# Calculated density and volume per atom of crystals that contain sulfur

The values of density and volume per atom in this table are calculated, not measured. They come from BLYP+D4 runs in VASP for 12 crystals that contain sulfur. Mean atomic masses are taken from the formulas.

| crystal | structure | density (g/cm³) | volume per atom (Å³) | mean atomic mass (u) |
|---|---|---|---|---|
| BaS | rock salt | 4.2 | 33.6 | 84.7 |
| PbS | rock salt | 6.9 | 28.8 | 119.6 |
| PbS | Cmcm | 7.0 | 28.5 | 119.6 |
| PbS | WC type | 7.3 | 27.3 | 119.6 |
| CdS | wurtzite | 4.7 | 25.7 | 72.2 |
| EuS | rock salt | 6.1 | 24.9 | 92.0 |
| BiS | CsCl type | 8.6 | 23.3 | 120.5 |
| ZnS | wurtzite | 4.1 | 19.8 | 48.7 |
| MoS2 | R3m | 5.0 | 17.6 | 53.4 |
| MoS2 | P-3m1 | 5.1 | 17.4 | 53.4 |
| MgS | rock salt | 2.7 | 17.2 | 28.2 |
| VS2 | CdI2 type | 3.8 | 16.9 | 38.4 |

Where the mean atomic mass is higher, the volume per atom is mostly larger too. BiS and BaS do not fit the tendency. The mean atomic mass is 120.5 u for BiS and 84.7 u for BaS. The volume per atom is 23.3 Å³ for BiS and 33.6 Å³ for BaS, so the volume per atom of BiS is smaller. Split the table into the 3 crystals that contain lead and the rest. The mean volume per atom is 28.2 Å³ for the first group and 21.8 Å³ for the second. The largest volume per atom here is 33.6 Å³, for BaS. The smallest is 16.9 Å³, for VS2.